For 11 crystals of space group R32 the Young's modulus and elastic constant C13 were computed with MACE-MPA-0, using MACE, and the results are listed below.

```
crystal    Young's modulus (GPa)  C13 (GPa)
Ag5Sn                       51.9      45.00
SrSc2B2O7                   53.1      48.03
Lu2YAlO6                    97.0      71.18
YTlO3                      101.2      93.17
YInO3                      147.1     102.07
InFeO3                     176.2     108.08
GaInO3                     189.5     109.04
Ta2CuHgO6                  134.7     109.23
YGaO3                      156.6     112.15
Hf3Nb3Si2                  201.4     128.92
VCrO3                      206.7     151.56
```

- The highest elastic constant C13 in the table belongs to VCrO3 (151.56 GPa), and the lowest to Ag5Sn (45.00 GPa).
- If you compare Young's moduli and elastic constants C13, the crystals with the higher Young's moduli mostly also have the higher elastic constants C13.
- An example that does not fit is InFeO3 against Ta2CuHgO6: 176.2 GPa against 134.7 GPa in Young's modulus, but 108.08 GPa against 109.23 GPa in elastic constant C13, so the elastic constant C13 of InFeO3 is lower.
- In YGaO3 112.15 GPa, YInO3 102.07 GPa, YTlO3 93.17 GPa, where only one element moves down its group, the elastic constant C13 goes down at each step.

One caveat: whether all of these crystals can be made is not something this kind of calculation answers, and some exist only on paper.